Crystals that contain tantalum, with calculated density, density of states near the Fermi level and volume per atom

Listed below are 10 crystals that contain tantalum together with their density, density of states near the Fermi level and volume per atom. The values come from PBEsol calculations performed in the unnamed code. The mean atomic mass is not a calculated result but follows directly from the chemical formula.

```
crystal,mean atomic mass (u),density (g/cm³),DOS within 0.2 eV of the Fermi level (states/eV per atom),volume per atom (Å³)
TaSi3C4 (Cm),39.2,6.1,0.28,10.7
TiTaWC3 (P3m1),74.8,12.0,0.34,10.3
Hf2TaWN2 (P4mm),125.0,14.8,0.83,14.0
Ti2Ta2CN (P3m1),80.6,10.4,0.67,12.9
Ta3V (P2/m),148.4,14.8,1.46,16.6
TiTaSi (P-62m),85.6,9.2,0.84,15.4
Ta4WMo5 (P4/mmm),138.7,14.3,0.53,16.2
TiTaSi4 (Amm2),56.9,6.6,0.43,14.2
TaGe (Cmcm),126.8,12.8,0.59,16.4
TiTa3C4 (Pm-3m),79.8,12.4,0.29,10.7
```

In general, the volume per atom rises with the mean atomic mass, though not in every case. Ti2Ta2CN and TiTaSi4 run counter to this tendency. Ti2Ta2CN has the higher mean atomic mass of the two, 80.6 u against 56.9 u, but a smaller volume per atom, 12.9 Å³ against 14.2 Å³. The 4 crystals that contain carbon have a mean volume per atom of 11.2 Å³, compared with 15.5 Å³ for the others. The volumes per atom range from 10.3 Å³ for TiTaWC3 to 16.6 Å³ for Ta3V.